I calculated the maximum atomic spin moment and gap between filled and empty levels of 7 vanadium-doped crystals with HSE06, using the unnamed code, and the values are collected in the table below. The structures themselves come from an earlier relaxation with PBEsol.

<table>
<tr><th>crystal</th><th>crystal structure</th><th>defect</th><th>max. spin moment of an atom (μB)</th><th>gap between filled and empty levels (eV)</th></tr>
<tr><td>Ti4Bi2O11</td><td>C2/m</td><td>V-doped, cell of 34 atoms</td><td>0.76</td><td>2.691</td></tr>
<tr><td>LaAlO3</td><td>R-3c</td><td>V-doped, cell of 40 atoms</td><td>1.65</td><td>4.231</td></tr>
<tr><td>HfTi3O8</td><td>C222</td><td>V-doped, cell of 36 atoms</td><td>0.79</td><td>2.765</td></tr>
<tr><td>HfTiO4</td><td>I-4m2</td><td>V-doped, cell of 30 atoms</td><td>0.78</td><td>2.728</td></tr>
<tr><td>ZrTiO4</td><td>P2/c</td><td>V-doped, cell of 36 atoms</td><td>0.73</td><td>3.160</td></tr>
<tr><td>MgZnSi2O6</td><td>R3</td><td>V-doped, cell of 40 atoms</td><td>0.80</td><td>3.257</td></tr>
<tr><td>SrTiGeO5</td><td>P2_1/c</td><td>V-doped, cell of 32 atoms</td><td>0.68</td><td>1.802</td></tr>
</table>

V-doped LaAlO3 comes out on top in maximum atomic spin moment at 1.65 μB, while V-doped SrTiGeO5 sits at the bottom with 0.68 μB. Where the gap between filled and empty levels is larger, the maximum atomic spin moment is mostly larger as well. An exception I noticed is V-doped ZrTiO4: its gap between filled and empty levels of 3.160 eV is above the 2.728 eV of V-doped HfTiO4, but its maximum atomic spin moment, 0.73 μB, is smaller than the 0.78 μB I get for V-doped HfTiO4.